The table lists maximum gap near the Fermi level and maximum atomic spin moment for 18 point defects in crystals that contain aluminium. All values were calculated with LDA in CP2K. Structure relaxation was done separately, with PBEsol.

```
crystal    crystal structure                                                                               defect  max. gap near the Fermi level (eV)  max. spin moment of an atom (μB)
Al2O3                   R-3c                                                         Al vacancy, cell of 39 atoms                                5.63                              0.45
LaAlO3                  R-3c                                                           Pb-doped, cell of 40 atoms                                3.89                              0.21
Al3InO6                   R3                                                         In vacancy, cell of 39 atoms                                3.54                              0.51
AlPO4                    I-4                   P vacancy, −1% biaxial strain in the (001) plane, cell of 47 atoms                                3.16                              1.21
ScAl2InO6                 R3                                                         Sc vacancy, cell of 39 atoms                                2.80                              0.48
MgAl2O4                  R3m                                                           Hg-doped, cell of 28 atoms                                2.58                              0.27
Sc2AlInO6                 R3                                                           Sn-doped, cell of 40 atoms                                2.54                              0.52
AlCuCl4                P-42c                                                           Sn-doped, cell of 24 atoms                                2.40                              0.18
AlBiO3                   R3c                                                           Ge-doped, cell of 40 atoms                                1.70                              0.46
ScAlGa2N4              P-42m                                                                                25% C                                1.70                              0.64
Al4Te2SeS                  –                                                    As-doped, sheet, cell of 32 atoms                                1.21                              0.47
Al2GaP3                 P3m1                                           Al vacancy (site 1 of 2), cell of 23 atoms                                1.13                              0.31
AlFeBi2O6                 R3                                    Al-on-Bi antisite (site 2 of 2), cell of 40 atoms                                0.83                              4.08
V3Al3N8                   Pm                                            N vacancy (site 8 of 8), cell of 27 atoms                                0.77                              0.50
AlGaS3                   R3c                                                   S-on-Al antisite, cell of 40 atoms                                0.67                              0.33
Al4C3                   R-3m  C vacancy (6-fold site), +1.5% biaxial strain in the (0001) plane, cell of 48 atoms                                0.65                              0.22
Al2In5N7                  C2                                                         Al vacancy, cell of 27 atoms                                0.31                              0.73
AlIn2Sb3                  Cm                                                                             12.5% Ti                                0.22                              1.06
```

The largest maximum atomic spin moment belongs to the Al-on-Bi antisite in AlFeBi2O6 (4.08 μB). The smallest maximum atomic spin moment belongs to Sn-doped AlCuCl4 (0.18 μB). Knowing the maximum gap near the Fermi level of a crystal here does not help predict its maximum atomic spin moment.